Table of computed band gap and ionisation energy for films that contain indium

For 13 films that contain indium, the table reports the band gap and ionisation energy. All entries come from PBEsol calculations that we run in Quantum ESPRESSO. The geometries stem from an earlier relaxation at the PBE level.

```
crystal,crystal structure,film,band gap (eV),ionisation energy (eV)
In2O3(0001),R-3c,7.4 Å,1.5,6.6
Al3InO6(100),–,"12 Å, In at the surface",3.0,6.6
In2Se3(110),Imm2,11.6 Å,1.2,6.0
GaInP2(11-20),P3m1,8.1 Å,1.6,5.4
GaInN2(010),Pmc2_1,5.9 Å,0.9,5.2
InP(110),–,"13 Å, P at the surface",0.9,5.2
Al2Ga2InAs5(11-20),R3m,8.2 Å,1.1,5.1
InCuSe2(110),I-42d,8.3 Å,0.6,5.1
AlIn2As3(100),I-4m2,8.5 Å,0.9,5.0
In2CS(11-20),R3m,7.7 Å,0.5,5.0
In3SbP2(110),–,"13 Å, Sb at the surface",0.3,4.3
ScInN2(11-20),R-3m,9.9 Å,0.4,4.3
Y3Sc2InN6(010),–,"7 Å, Y at the surface",0.7,3.4
```

A larger band gap mostly goes with a higher ionisation energy in this set. The trend does not hold for Al2Ga2InAs5(11-20) and GaInN2(010). Although the band gap of Al2Ga2InAs5(11-20) is larger (1.1 eV against 0.9 eV), its ionisation energy is lower (5.1 eV against 5.2 eV). Another exception involves InCuSe2(110) and AlIn2As3(100). Here AlIn2As3(100) shows the larger band gap, 0.9 eV against 0.6 eV, and nevertheless a lower ionisation energy, 5.0 eV against 5.1 eV for InCuSe2(110).